This table lists 9 point defects in crystals that contain magnesium together with their defect formation energy and gap between filled and empty levels, each computed with PBE as implemented in Quantum ESPRESSO 7.5.

| crystal | crystal structure | defect | defect formation energy (eV) | gap between filled and empty levels (eV) |
|---|---|---|---|---|
| MgMoH2O5 | P-1 | Mo vacancy, cell of 35 atoms | 11.1 | 2.251 |
| MgZnO2 | Cm | O vacancy (next to 1 Mg and 3 Zn), −2% biaxial strain in the (10-10) plane, cell of 31 atoms | 4.1 | 2.237 |
| MgO | P6_3/mmc | O vacancy, cell of 31 atoms | 1.0 | 1.787 |
| MgZnF4 | Cmmm | H interstitial, −2% biaxial strain in the (001) plane, cell of 25 atoms | 3.0 | 1.680 |
| MgZn5O6 | Cm | Mg-on-Zn antisite (site 5 of 5), cell of 24 atoms | -2.4 | 1.293 |
| Mg2Zn3O5 | R3m | O vacancy (site 2 of 5), cell of 29 atoms | 5.3 | 0.872 |
| MgF2 | Imma | F interstitial, cell of 25 atoms | 0.2 | 0.612 |
| Mg4NbAlO8 | I-4 | Mg vacancy, cell of 27 atoms | 7.9 | 0.272 |
| SrMg2FeH8 | P-3m1 | Fe-on-Mg antisite, cell of 36 atoms | 2.4 | 0.000 |

The defect formation energy is highest for the Mo vacancy in MgMoH2O5, at 11.1 eV, and lowest for the Mg-on-Zn antisite in MgZn5O6, at -2.4 eV. For the crystals listed, knowledge of the gap between filled and empty levels gives little indication of the defect formation energy.